**The maximum gap near the Fermi level, outward shift of the neighbours and defect formation energy of point defects in crystals that contain strontium compared**

The maximum gap near the Fermi level, outward shift of the neighbours and defect formation energy of 8 point defects in crystals that contain strontium were calculated with r2SCAN in VASP, and the results are collected in the following table.

| crystal | crystal structure | defect | max. gap near the Fermi level (eV) | mean outward shift of neighbours (Å) | defect formation energy (eV) |
|---|---|---|---|---|---|
| SrSe | rock salt | Se vacancy, cell of 31 atoms | 2.1 | -0.01 | 5.19 |
| Sr2SnS4 | Ama2 | Sr vacancy (7-fold site), cell of 27 atoms | 1.9 | 0.02 | 6.63 |
| SrZn2P2 | P-3m1 | Zn vacancy, cell of 29 atoms | 1.0 | 0.04 | 2.72 |
| SrHfFe2O6 | R3 | Sr vacancy, cell of 39 atoms | 0.9 | 0.03 | 8.01 |
| SrGa2Te4 | Cccm | Sr vacancy, cell of 27 atoms | 0.7 | 0.00 | 6.01 |
| SrCaSi | Pnma | Si vacancy, cell of 23 atoms | 0.6 | 0.06 | 3.04 |
| BaSrZrGeO6 | F-43m | Sr-on-Ba antisite, cell of 40 atoms | 4.7 | -0.03 | -0.22 |
| Sr3P4 | Fdd2 | Sr vacancy (site 2 of 2), cell of 27 atoms | 1.0 | 0.02 | 1.93 |

- If we order the crystals by maximum gap near the Fermi level, the outward shift of the neighbours mostly decreases along the list, so a larger maximum gap near the Fermi level tends to come with a smaller outward shift of the neighbours.
- A case that runs against it is the Zn vacancy in SrZn2P2, whose maximum gap near the Fermi level of 1.0 eV exceeds the 0.7 eV of the Sr vacancy in SrGa2Te4, while its outward shift of the neighbours of 0.04 Å is larger than the value for the Sr vacancy in SrGa2Te4, 0.00 Å.
- The outward shift of the neighbours is largest for the Si vacancy in SrCaSi, at 0.06 Å, and smallest for the Sr-on-Ba antisite in BaSrZrGeO6, at -0.03 Å.

In what follows the defects are neutral, and the energies assume that atoms are exchanged with the pure elements.